Using UPET with PET-OMat-S, I obtained the volume per atom and Debye temperature of 16 crystals of three elements, listed in the table below. Note on the mean atomic mass: it follows from the formula and does not depend on the calculations.

<table>
<tr><th>crystal</th><th>structure</th><th>volume per atom (Å³)</th><th>elastic Debye temperature (K)</th><th>mean atomic mass (u)</th></tr>
<tr><td>SnPbTe2</td><td>P4/mmm</td><td>34.3</td><td>168.9</td><td>145</td></tr>
<tr><td>Fe2CoPt2</td><td>I4mm</td><td>13.3</td><td>298.1</td><td>112</td></tr>
<tr><td>NbInPt</td><td>half-Heusler</td><td>20.7</td><td>281.1</td><td>134</td></tr>
<tr><td>Ta4VN5</td><td>P-6m2</td><td>10.5</td><td>600.8</td><td>84</td></tr>
<tr><td>CaAg2Pt3</td><td>Cmmm</td><td>19.7</td><td>236.9</td><td>140</td></tr>
<tr><td>MgCd4Se5</td><td>R3m</td><td>29.3</td><td>192.1</td><td>87</td></tr>
<tr><td>LaPr3Mg8</td><td>P-4m2</td><td>27.7</td><td>216.4</td><td>63</td></tr>
<tr><td>NbCr4C5</td><td>R-3m</td><td>9.1</td><td>729.5</td><td>36</td></tr>
<tr><td>VTlC2</td><td>R3m</td><td>14.8</td><td>320.5</td><td>70</td></tr>
<tr><td>Fe7Ni2W</td><td>Amm2</td><td>11.8</td><td>372.2</td><td>69</td></tr>
<tr><td>Ga3Sb2P</td><td>Imm2</td><td>26.7</td><td>283.6</td><td>81</td></tr>
<tr><td>ScInN2</td><td>P4/nmm</td><td>12.3</td><td>591.6</td><td>47</td></tr>
<tr><td>Cu3Ag3Sn2</td><td>P2_1/m</td><td>17.1</td><td>201.7</td><td>94</td></tr>
<tr><td>MnCoPt6</td><td>P4/mmm</td><td>14.9</td><td>277.5</td><td>161</td></tr>
<tr><td>GaCuS2</td><td>P4/mmm</td><td>16.0</td><td>372.7</td><td>49</td></tr>
<tr><td>ZnCuS2</td><td>P-4m2</td><td>18.9</td><td>274.7</td><td>48</td></tr>
</table>

NbCr4C5 has the highest Debye temperature in the table, at 729.5 K, while the lowest Debye temperature, 168.9 K, belongs to SnPbTe2. There is a general tendency for the Debye temperature to be lower when the volume per atom is larger. For Ga3Sb2P and Cu3Ag3Sn2, the trend is reversed: Ga3Sb2P has the larger volume per atom of the two (26.7 Å³ and 17.1 Å³), but the Debye temperature of Ga3Sb2P (283.6 K) is higher than that of Cu3Ag3Sn2 (201.7 K).